Films that contain germanium: density of states near the Fermi level and work function

Using VASP at the r2SCAN level, we calculated the density of states near the Fermi level and work function of 12 films that contain germanium. The values are listed below. The crystal structures had been relaxed with PBEsol before these calculations were carried out.

| crystal | crystal structure | film | DOS within 0.2 eV of the Fermi level (states/eV per atom) | work function (eV) |
|---|---|---|---|---|
| ScAuGe(10-10) | P6_3mc | 3.7 Å | 1.058 | 4.53 |
| NiPdGe(100) | Pmn2_1 | 3.9 Å | 0.829 | 4.70 |
| Ni4SiGe(100) | Pmn2_1 | 7.5 Å | 0.640 | 4.98 |
| WSiGe(001) | Cmcm | 6.9 Å | 0.606 | 4.37 |
| RuGeO4(010) | Cmmm | 6.3 Å | 0.541 | 6.34 |
| TaGe2(0001) | P6_222 | 4.5 Å | 0.515 | 4.23 |
| PdPtGe2(010) | Pmc2_1 | 6.2 Å | 0.453 | 4.87 |
| W2SiGe3(101) | – | 12 Å, Si at the surface | 0.400 | 5.11 |
| NiRuGe2(001) | P2_1/m | 18.9 Å | 0.367 | 4.59 |
| MnAlGe(100) | – | 8 Å, Mn at the surface | 0.366 | 4.67 |
| Si2GeC(11-20) | R3m | 5.1 Å | 0.301 | 4.98 |
| NiPdSiGe(110) | Pmm2 | 4.6 Å | 0.272 | 4.74 |

The work function and the density of states near the Fermi level do not appear to be related in any clear way for these crystals. At the top of the range for density of states near the Fermi level is ScAuGe(10-10), with 1.058 states/eV per atom. At the bottom is NiPdSiGe(110), with 0.272 states/eV per atom.